# Computed change in volume per atom and density of states near the Fermi level of selected point defects in crystals that contain silicon

Listed are 11 point defects in crystals that contain silicon together with their change in volume per atom and density of states near the Fermi level. The values were calculated in the unnamed plane-wave code with HSE06.

```
crystal    crystal structure                      defect  change in volume (%)  DOS within 0.4 eV of the Fermi level (states/eV per atom)
Ni3Si             Cu3Au type  Bi-doped, cell of 32 atoms                 3.666                                                      0.307
Si3Ge3SnC               Pmm2                    8.33% Al                 0.225                                                      0.084
CoSi2               fluorite  Na-doped, cell of 24 atoms                 2.864                                                      0.301
Sc5Si3              P6_3/mcm  Zr-doped, cell of 48 atoms                -0.018                                                      0.439
NiSi2               fluorite  Co-doped, cell of 48 atoms                -0.896                                                      0.195
Ir3Si                 I4/mcm                    12.5% Ge                 0.515                                                      0.381
ThOsSi3                 I4mm                    6.67% Ge                 0.572                                                      0.271
TaSi4C5                 P3m1  Bi-doped, cell of 40 atoms                 1.613                                                      0.121
WMoSi2Ge2               Amm2  Zr-doped, cell of 36 atoms                 1.639                                                      0.183
WSi2                  I4/mmm  Bi-doped, cell of 48 atoms                 2.041                                                      0.087
Ta5Si3                I4/mcm  In-doped, cell of 32 atoms                 1.662                                                      0.273
```

Within this table, the density of states near the Fermi level and the change in volume per atom show no clear relation to each other.